Mean nearest-neighbour distance and surface energy for a set of films that contain barium

Here we compare 10 films that contain barium. For each one the table gives the mean nearest-neighbour distance and surface energy. The values come from rigid-ion Morse calculations in LAMMPS.

| crystal | crystal structure | film | mean nearest-neighbour distance (Å) | surface energy (J/m²) |
|---|---|---|---|---|
| Ba2Sn3O8(110) | C2/m | 5.7 Å | 2.0912 | 1.092 |
| BaSrTiO4(100) | I4mm | 3.9 Å | 2.1205 | 1.018 |
| BaCaZr2O6(100) | Imm2 | 5.8 Å | 2.1348 | 1.765 |
| Ba2ZnO3(001) | C2/c | 18.7 Å | 2.1938 | 0.914 |
| Ba2TiO4(001) | I4/mmm | 20.2 Å | 2.2060 | 0.626 |
| Ba2SnO4(001) | I4/mmm | 19.9 Å | 2.2598 | 0.619 |
| Ba2ZrO4(100) | I4/mmm | 8.3 Å | 2.2621 | 1.195 |
| BaSr4O5(010) | Immm | 7.8 Å | 2.5846 | 0.568 |
| BaSrO2(110) | P4/mmm | 10.9 Å | 2.6160 | 0.532 |
| BaO(001) | rock salt | 14.0 Å | 2.7505 | 0.576 |

- As a rule, a higher surface energy comes with a smaller mean nearest-neighbour distance. The rule is a tendency, not a law.
- Ba2ZnO3(001) has a surface energy of 0.914 J/m² and a mean nearest-neighbour distance of 2.1938 Å. Ba2ZrO4(100) has a higher surface energy, 1.195 J/m². Its mean nearest-neighbour distance, 2.2621 Å, is nonetheless larger. This pair goes against the trend.
- At the top of the mean nearest-neighbour distance scale stands BaO(001), with 2.7505 Å. At the bottom stands Ba2Sn3O8(110), with 2.0912 Å.